For 18 crystals that contain cadmium we calculated the minimum optical phonon frequency, shear modulus and bulk modulus with PET-OMAD-S in UPET, and the results are gathered in the table below.

\begin{tabular}{lrrrr}
\hline
crystal & structure & min. optical phonon at Γ (cm⁻¹) & shear modulus (GPa) & bulk modulus (GPa) \\
\hline
CdCu2Ag & P4/mmm & 94.6 & 36.82 & 117.0 \\
CdGeN2 & P3m1 & 84.1 & 50.11 & 126.8 \\
BeCdSeS & Pmm2 & 82.7 & 28.94 & 67.8 \\
Be3CdSe3S & R3m & 81.4 & 34.62 & 72.2 \\
Al5Cd & P2/m & 77.9 & 25.47 & 74.8 \\
Sc6CdB2Sb & P4/mmm & 76.5 & 55.63 & 78.2 \\
GaCdPd10As2 & Pmmm & 74.8 & 58.90 & 164.1 \\
Na4MgCd & I422 & 59.8 & 3.78 & 13.7 \\
Zn2Cd3Pt3 & Pmm2 & 58.2 & 40.40 & 150.5 \\
BeCd2SeS2 & Imm2 & 47.2 & 23.85 & 65.1 \\
CdCu2GeTe4 & I-4 & 44.6 & 18.29 & 51.0 \\
MgCd2Se2S & Imm2 & 40.8 & 14.51 & 51.5 \\
Cd4Te3Se & P-43m & 32.2 & 13.16 & 43.1 \\
CdSnBiAs & R3m & 30.7 & 11.93 & 38.3 \\
Zn7CdTe2S6 & P3m1 & 23.6 & 26.48 & 63.9 \\
Zn2CdHgSe4 & P3m1 & 23.2 & 19.05 & 55.1 \\
Zn2CdHgTe4 & R3m & 21.2 & 16.45 & 43.9 \\
CdNiO4 & Imma & 17.7 & 20.15 & 41.2 \\
\hline
\end{tabular}

The bulk modulus ranges from 13.7 GPa for Na4MgCd up to 164.1 GPa for GaCdPd10As2. Crystals with a higher shear modulus mostly have a higher bulk modulus as well, although the trend is not strict. CdNiO4 and MgCd2Se2S break the pattern: CdNiO4 has the higher shear modulus of the two (20.15 GPa versus 14.51 GPa), and still its bulk modulus (41.2 GPa) is lower than that of MgCd2Se2S (51.5 GPa). BeCdSeS and Al5Cd also go against the tendency. The shear modulus of BeCdSeS is higher at 28.94 GPa, compared with 25.47 GPa for Al5Cd, but its bulk modulus is lower, 67.8 GPa against 74.8 GPa.